Using VASP with r2SCAN+D3(BJ), we computed the effective hole mass, effective electron mass and minimum direct gap of 7 crystals that contain tin. The table gives the values. All calculations started from structures that had been relaxed with PBEsol.

| crystal | structure | hole mass (mₑ) | electron mass (mₑ) | minimum direct gap (eV) |
|---|---|---|---|---|
| Sn5PbC6 | P3m1 | 0.17 | 0.062 | 0.6 |
| Sn3PbO8 | Cmmm | 1.49 | 0.165 | 0.7 |
| Cs2SnPbCl6 | P4/mmm | 0.13 | 0.223 | 1.4 |
| SiGeSn2O8 | Cmm2 | 1.51 | 0.256 | 2.1 |
| Mg2GeSnO6 | R3 | 1.91 | 0.332 | 4.0 |
| SrCaSn2O6 | Fm-3m | 1.03 | 0.237 | 2.4 |
| Cs2CdSnCl6 | P4/mmm | 0.17 | 0.360 | 1.5 |

There was a general trend in the table for the effective electron mass to be larger when the minimum direct gap was larger. An exception to this was found in SrCaSn2O6 compared with Cs2CdSnCl6: 2.4 eV against 1.5 eV for the minimum direct gap, which is larger for SrCaSn2O6, but 0.237 mₑ against 0.360 mₑ for the effective electron mass, which is smaller for SrCaSn2O6.